### Crystals that contain indium compared by mean nearest-neighbour distance and bulk modulus

These 6 crystals that contain indium are listed with their mean nearest-neighbour distance and bulk modulus, which we calculated with revPBE+D3 in SIESTA. No calculation is needed for the mean atomic mass, since the formula fixes it.

\begin{tabular}{lrrrr}
\hline
crystal & structure & mean nearest-neighbour distance (Å) & mean atomic mass (u) & bulk modulus (GPa) \\
\hline
InTe & P-6m2 & 2.833 & 121.2 & 32.8 \\
GaIn3Sb4 & P-43m & 2.770 & 112.7 & 44.9 \\
GaIn2Sb3 & I-4m2 & 2.784 & 110.8 & 45.5 \\
InSe & P-6m2 & 2.693 & 96.9 & 33.5 \\
GaIn3As4 & P-43m & 2.578 & 89.2 & 54.1 \\
GaIn2As3 & I-4m2 & 2.593 & 87.4 & 57.1 \\
\hline
\end{tabular}

As the mean nearest-neighbour distance goes up, the mean atomic mass mostly goes up with it. The trend fails for GaIn2Sb3 and GaIn3Sb4. GaIn2Sb3 leads in mean nearest-neighbour distance, 2.784 Å to 2.770 Å, and yet its mean atomic mass of 110.8 u is lower than the 112.7 u of GaIn3Sb4. The largest mean nearest-neighbour distance belongs to InTe, at 2.833 Å, and the smallest mean nearest-neighbour distance to GaIn3As4, at 2.578 Å.